The table below covers 16 crystals that contain silicon. For each one it gives the formation energy, mean nearest-neighbour distance and density as I computed them with PW91 in VASP 6.6.1.

| crystal | structure | formation energy (eV/atom) | mean nearest-neighbour distance (Å) | density (g/cm³) |
|---|---|---|---|---|
| Si5Sn | R32 | 0.48 | 2.630 | 3.96 |
| TaSi3Ge4 | P-4m2 | 0.37 | 2.452 | 4.99 |
| CrSi2 | fluorite | 0.22 | 2.455 | 3.94 |
| Si2Sn | P-3m1 | 0.20 | 2.482 | 3.89 |
| SiSn | Cm | 0.15 | 2.519 | 4.36 |
| Si3Ge3Sn2 | Cm | 0.08 | 2.475 | 4.42 |
| SiGe | P3m1 | 0.03 | 2.403 | 3.82 |
| W2MoSi3Ge3 | C2 | -0.07 | 2.626 | 9.68 |
| Ti2VSi5Ge | I4mm | -0.29 | 2.630 | 4.66 |
| TaPt6SiGe | P-6 | -0.43 | 2.524 | 16.48 |
| ZrPdSi2 | Pmc2_1 | -0.48 | 2.587 | 6.33 |
| Zn2SiGeN4 | Pc | -0.49 | 1.863 | 5.33 |
| AlIr2Si2 | P-3m1 | -0.60 | 2.430 | 10.26 |
| Zr3Co2WSi3 | Amm2 | -0.73 | 2.526 | 7.80 |
| TiCd2SiO6 | Fm-3m | -2.07 | 1.977 | 6.29 |
| ZrSiGe2O8 | Pmmm | -2.23 | 1.901 | 5.24 |

Of all the entries, TaPt6SiGe comes out with the highest density (16.48 g/cm³), while the lowest density belongs to SiGe (3.82 g/cm³). The density and the formation energy run against each other fairly well: a higher density mostly means a lower formation energy, with some exceptions.

It doesn't hold for every pair. For TaPt6SiGe I get a density of 16.48 g/cm³ and a formation energy of -0.43 eV/atom, for ZrSiGe2O8 a density of 5.24 g/cm³ and a formation energy of -2.23 eV/atom, so TaPt6SiGe has the higher density but its formation energy is higher. ZrPdSi2 and TiCd2SiO6 are a good example that a similar density doesn't mean a similar formation energy. The density values are 6.33 g/cm³ and 6.29 g/cm³, the formation energy values -0.48 eV/atom and -2.07 eV/atom. Keep in mind that these calculations say nothing about whether every crystal here can be made. Some are only hypothetical.